For 15 films with (001) faces, the ionisation energy, surface energy, electron affinity and band gap were calculated with r2SCAN+D3(BJ)-ATM using the unnamed plane-wave code. The results are collected in the following table.

```
crystal        crystal structure    film  ionisation energy (eV)  surface energy (J/m²)  electron affinity (eV)  band gap (eV)
CaSO4(001)                  Cmcm  10.5 Å                   7.451                  0.529                   1.103            6.3
Li2TiF6(001)            P4_2/mnm  18.1 Å                   8.794                  0.405                   3.658            5.1
ThGeO4(001)               I4_1/a  11.5 Å                   7.034                  1.207                   2.498            4.5
TaAlO4(001)                 C2/m  12.3 Å                   7.162                  1.062                   2.755            4.4
LaScO3(001)                 Pnma  11.3 Å                   5.804                  1.471                   1.677            4.1
SiGeN2O(001)                P2_1  14.4 Å                   6.699                  1.805                   3.443            3.3
NbGaO4(001)                 P2/c   7.4 Å                   7.047                  1.634                   3.959            3.1
SiO2(001)               P4_2/mnm   4.0 Å                   7.256                  3.411                   4.387            2.9
ScVO4(001)                I4_1/a   7.9 Å                   8.139                  0.858                   5.374            2.8
Mg4Zn3O7(001)               C2/m  13.4 Å                   5.497                  1.692                   3.251            2.2
LaBiO4(001)                 C2/c   6.2 Å                   5.665                  1.168                   4.418            1.2
YSc2N3(001)                 Cmcm   4.7 Å                   3.185                  1.286                   2.141            1.0
Cs2O(001)                   Pnnm  10.5 Å                   1.618                  0.352                   0.948            0.7
ScN(001)               rock salt   6.8 Å                   3.614                  1.585                   3.082            0.5
Mg4VO5(001)                 I4/m   8.5 Å                   1.837                  1.336                   1.393            0.4
```

Crystals with a larger band gap tend to have a higher ionisation energy as well. The tendency does not hold for ThGeO4(001) and ScVO4(001). Although the band gap of ThGeO4(001) is larger (4.5 eV, compared with 2.8 eV), its ionisation energy of 7.034 eV is lower than the 8.139 eV of ScVO4(001). Of the crystals in the table, Li2TiF6(001) has the highest ionisation energy (8.794 eV) and Cs2O(001) the lowest (1.618 eV).